Density, formation energy and volume per atom across crystals that contain gold

The table below lists 11 crystals that contain gold with their density, formation energy and volume per atom, all of them calculated with PBEsol in VASP 6.6.1.

| crystal | structure | density (g/cm³) | formation energy (eV/atom) | volume per atom (Å³) |
|---|---|---|---|---|
| AuPt7 | Fm-3m | 21.3 | 0.030 | 15.23 |
| InAg3Au | R3m | 11.8 | 0.013 | 17.88 |
| CrFeAuPt | Pmm2 | 14.7 | −0.020 | 14.16 |
| Cu2AuSn3 | P6_3/mmc | 9.6 | −0.132 | 19.64 |
| InAu3 | I4/mmm | 16.4 | −0.133 | 17.89 |
| CuAu2Sn3 | Cm | 10.7 | −0.161 | 21.14 |
| Au6AsPO8 | P23 | 10.5 | −0.382 | 14.01 |
| In2Au2Te3O3 | C2 | 8.2 | −0.493 | 21.34 |
| ZrInAu | half-Heusler | 10.1 | −0.536 | 22.04 |
| CeAuBiSb | Pmm2 | 11.2 | −0.630 | 24.77 |
| LaYAu2O4 | P-6m2 | 8.1 | −2.236 | 17.58 |

Looking across the table, a higher formation energy tends to come with a higher density. The tendency does not hold for every pair. Cu2AuSn3 has the higher formation energy (−0.132 eV/atom against −0.630 eV/atom for CeAuBiSb), yet its density of 9.6 g/cm³ is lower than that of CeAuBiSb, at 11.2 g/cm³. The 3 crystals that contain oxygen have a mean formation energy of −1.037 eV/atom, while the others average −0.196 eV/atom.